Using SIESTA 5.4.2 at the PBEsol level, we obtain the work function, mean nearest-neighbour distance and density of states near the Fermi level for 12 films that contain aluminium. The table below summarizes them.

| crystal | crystal structure | film | work function (eV) | mean nearest-neighbour distance (Å) | DOS within 0.2 eV of the Fermi level (states/eV per atom) |
|---|---|---|---|---|---|
| Li9Al4(001) | C2/m | 5.2 Å | 2.26 | 2.6949 | 0.33 |
| LaAlGe(110) | I4_1md | 6.2 Å | 3.27 | 2.6807 | 0.41 |
| AlCuAg(100) | I4mm | 7.8 Å | 3.94 | 2.5714 | 0.30 |
| Al2In(10-10) | CdI2 type | 10.6 Å | 3.94 | 2.8379 | 0.42 |
| Zn2Al5(001) | C2/m | 8.3 Å | 4.02 | 2.6859 | 0.35 |
| Al2InNi3(11-20) | – | 8 Å, In at the surface | 4.06 | 2.4448 | 0.68 |
| Al3Ni(11-20) | R-3m | 5.7 Å | 4.09 | 2.4710 | 0.53 |
| AlCoCu(110) | half-Heusler | 3.9 Å | 4.11 | 2.3751 | 0.98 |
| Al2InNi3Cu3(110) | – | 12 Å, In at the surface | 4.22 | 2.4267 | 0.47 |
| Al2GaNi3(11-20) | – | 8 Å, Ga at the surface | 4.33 | 2.4430 | 0.58 |
| TaAlNiRu(110) | P4mm | 6.3 Å | 4.38 | 2.5354 | 0.83 |
| AlNiCu(110) | – | 12 Å, Al at the surface | 4.70 | 2.4286 | 0.45 |

For the density of states near the Fermi level, AlCoCu(110) marks the upper end of the table at 0.98 states/eV per atom, and AlCuAg(100) marks the lower end at 0.30 states/eV per atom. On the whole, the density of states near the Fermi level grows with the work function, although the trend admits exceptions. Compare AlNiCu(110) with Al2InNi3(11-20). The work function of AlNiCu(110) is larger (4.70 eV against 4.06 eV), while its density of states near the Fermi level is lower (0.45 states/eV per atom against 0.68 states/eV per atom). A near match in work function between Al3Ni(11-20) (4.09 eV) and AlCoCu(110) (4.11 eV) does not carry over to the density of states near the Fermi level, which is 0.53 states/eV per atom for the one and 0.98 states/eV per atom for the other.